Table: Young's modulus, Poisson's ratio and transverse speed of sound of crystals of space group Pm-3m

The table lists the Young's modulus, Poisson's ratio and transverse speed of sound of 10 crystals of space group Pm-3m, calculated with SevenNet-l3i5 in SevenNet 0.13.0.

| crystal | Young's modulus (GPa) | Poisson's ratio | transverse speed of sound (km/s) |
|---|---|---|---|
| CoRu2Sn | 85.0 | 0.431 | 1.7 |
| MnIn4Ni8Re3 | 90.8 | 0.400 | 1.7 |
| Al3NiN | 175.2 | 0.376 | 3.8 |
| YB6 | 132.7 | 0.373 | 3.6 |
| La3InO | 48.5 | 0.373 | 1.6 |
| La3ZrO | 48.5 | 0.370 | 1.6 |
| VCo3N | 174.7 | 0.367 | 2.8 |
| VFe3N | 144.2 | 0.341 | 2.7 |
| Hf3TiN4 | 325.2 | 0.301 | 3.3 |
| As | 111.2 | 0.276 | 2.7 |

The transverse speed of sound mostly increases along with the Young's modulus, with some exceptions. The tendency does not hold for VCo3N and YB6. Although VCo3N has a higher Young's modulus (174.7 GPa against 132.7 GPa), its transverse speed of sound is lower (2.8 km/s against 3.6 km/s). Despite a similar Young's modulus of 175.2 GPa for Al3NiN and 174.7 GPa for VCo3N, the two differ in transverse speed of sound: 3.8 km/s against 2.8 km/s.